The volume per atom and density of crystals of space group P6/mmm

Calculations with RPBE in VASP yield the volume per atom and density for 16 crystals of space group P6/mmm. These values make up the table. Unlike the other columns, the mean atomic mass requires no calculation beyond the formula. With RPBE, volumes tend to come out slightly too large. Densities accordingly come out slightly too low.

```
crystal,mean atomic mass (u),volume per atom (Å³),density (g/cm³)
K,39,81.1,0.80
Ca,40,45.0,1.48
Sc,45,25.6,2.92
Ge,73,19.9,6.07
CeRh3B2,78,13.7,9.51
Se,79,22.1,5.93
Y,89,33.8,4.37
Zr,91,23.7,6.40
Rh,103,14.8,11.58
Ag,108,19.1,9.37
Ba,137,69.9,3.26
Hf,178,22.8,12.99
Ta,181,19.0,15.81
W,184,16.8,18.17
Au,197,18.9,17.32
TlBi2,207,33.9,10.17
```

The volume per atom mostly falls as the density rises. One exception is TlBi2. Its density of 10.17 g/cm³ exceeds the 5.93 g/cm³ of Se, but its volume per atom (33.9 Å³) is larger than that of Se (22.1 Å³). Density is mean atomic mass over volume per atom. In TlBi2 the volume per atom is larger than in Se. The mean atomic mass of TlBi2, at 207 u, exceeds that of Se, at 79 u, by a greater factor. Hence TlBi2 is the denser of the two.